Calculated mean nearest-neighbour distance, Fermi velocity and formation energy for crystals that contain tantalum

Calculated here with HSE06 in the unnamed code: mean nearest-neighbour distance, Fermi velocity and formation energy of 9 crystals that contain tantalum, one row per crystal.

| crystal | structure | mean nearest-neighbour distance (Å) | mean Fermi velocity (×10⁵ m/s) | formation energy (eV/atom) |
|---|---|---|---|---|
| Ta3In | P4/mmm | 2.867 | 4.8 | -0.027 |
| TaPd | R-3m | 2.834 | 5.5 | -0.172 |
| TaPd | P4/nmm | 2.686 | 6.1 | -0.503 |
| Ta2CuRu | Cmmm | 2.742 | 6.1 | -0.139 |
| TiTaW2 | Heusler | 2.767 | 6.2 | 0.051 |
| TaCu2 | Immm | 2.601 | 6.3 | 0.199 |
| TaAlCu2 | P4/mmm | 2.600 | 7.1 | -0.088 |
| TaRuGe | P-6m2 | 2.589 | 7.8 | -0.489 |
| TaO | rock salt | 2.222 | 9.7 | -0.810 |

Of all entries, Ta3In comes out with the largest mean nearest-neighbour distance (2.867 Å) and TaO with the smallest mean nearest-neighbour distance (2.222 Å). Sorting by Fermi velocity roughly reverses the order by mean nearest-neighbour distance, with a higher Fermi velocity usually meaning a smaller mean nearest-neighbour distance. Not every pair follows the tendency. The Fermi velocity of TiTaW2 is higher than that of TaPd (P4/nmm) (6.2 ×10⁵ m/s versus 6.1 ×10⁵ m/s), while its mean nearest-neighbour distance of 2.767 Å is larger than the 2.686 Å of TaPd (P4/nmm).